For this sheet I ran AM05 calculations in SIESTA on 7 crystals of space group R3m that contain selenium. The table gives the resulting volume per atom, band gap and density.

```
crystal	volume per atom (Å³)	band gap (eV)	density (g/cm³)
Hg2TeSe	32.426	0.00	7.78
MgHgSe2	28.209	0.41	5.63
Pb2TeSe	41.826	0.70	6.16
ZnCdSe2	25.870	0.82	5.39
Zn2SeS	20.891	1.66	4.80
SrMgTeSe	28.318	1.92	4.67
MgZnSeS	22.892	2.11	3.64
```

The density is highest for Hg2TeSe, with 7.78 g/cm³, and lowest for MgZnSeS, with 3.64 g/cm³. In most cases, the crystal with the larger band gap has the lower density. I note an exception in Pb2TeSe and MgHgSe2: Pb2TeSe has the larger band gap (0.70 eV, against 0.41 eV for MgHgSe2), while its density of 6.16 g/cm³ is higher than the 5.63 g/cm³ of MgHgSe2. Averaged over the 3 crystals that contain zinc, the density is 4.61 g/cm³. The remaining crystals average 6.06 g/cm³.